We calculate minimum direct gaps for 8 crystals that contain iodine with PBE0@PBE, running GPAW, and list the results below. We take structures that were relaxed beforehand with rev-vdW-DF2, not with the method of these calculations. Mean atomic mass needs no calculation. The formula fixes it.

```
crystal         mean atomic mass (u)  minimum direct gap (eV)
BaIBr (P3m1)                  114.71                    5.732
ZrI4 (P-43m)                  119.76                    4.652
CdSnI3Br (Cm)                 115.29                    3.617
SnIBr (P3m1)                  108.50                    3.234
HgSbI2N (Amm2)                118.03                    3.045
HgAsI2N (Amm2)                108.66                    2.897
HgPI2N (Amm2)                  99.87                    2.848
Ga2PI (R3m)                    74.33                    2.021
```

The mean atomic mass and the minimum direct gap tend to rise together here: a higher mean atomic mass usually comes with a larger minimum direct gap. HgSbI2N and BaIBr do not fit the tendency. With the higher mean atomic mass (118.03 u against 114.71 u), HgSbI2N still has the smaller minimum direct gap (3.045 eV against 5.732 eV).

ZrI4 matches HgSbI2N closely in mean atomic mass (119.76 u against 118.03 u) but not in minimum direct gap, where it has 4.652 eV against 3.045 eV. The minimum direct gap spans from 2.021 eV for Ga2PI to 5.732 eV for BaIBr. The 3 crystals that contain bromine have a mean minimum direct gap of 4.194 eV. The others average 3.093 eV.